For 11 crystals that contain silicon, we calculated the band gap on the k-point mesh, net spin moment per atom and formation energy with PBE+U as implemented in VASP. Zero stands for any gap under 0.1 eV.

```
crystal              gap on the k-point mesh (eV)  net moment per atom (μB)  formation energy (eV/atom)
Li2VSiO5 (P4/nmm)                             2.4                      0.11                      -2.775
Cs2Ni2Si2O7 (P-31m)                           3.8                      0.00                      -2.119
KCrSiO4 (P2_1)                                2.0                      0.00                      -2.573
Eu2Cu5Si8 (P-3m1)                             0.0                      0.95                      -0.032
Sr3NiSi2O8 (C2/c)                             4.2                      0.14                      -3.099
Cs6VSiF14 (Cmmm)                              2.1                      0.04                      -3.246
GdFe2Ni6Si3 (C2/c)                            0.0                      0.20                      -0.496
Tl2Ni2Si2O7 (Ama2)                            2.8                      0.31                      -2.043
GdNi3Si2 (Imma)                               0.0                      1.22                      -0.681
K2Fe2Si2O7 (P-31m)                            0.2                      0.61                      -2.318
Na2GdSi4 (Ima2)                               0.0                      1.07                      -0.074
```

A higher formation energy generally goes with a smaller band gap on the k-point mesh, although not in every case. The tendency does not hold for Cs2Ni2Si2O7 and Cs6VSiF14. Although Cs2Ni2Si2O7 has a higher formation energy, -2.119 eV/atom compared with -3.246 eV/atom, its band gap on the k-point mesh of 3.8 eV is larger than the 2.1 eV of Cs6VSiF14.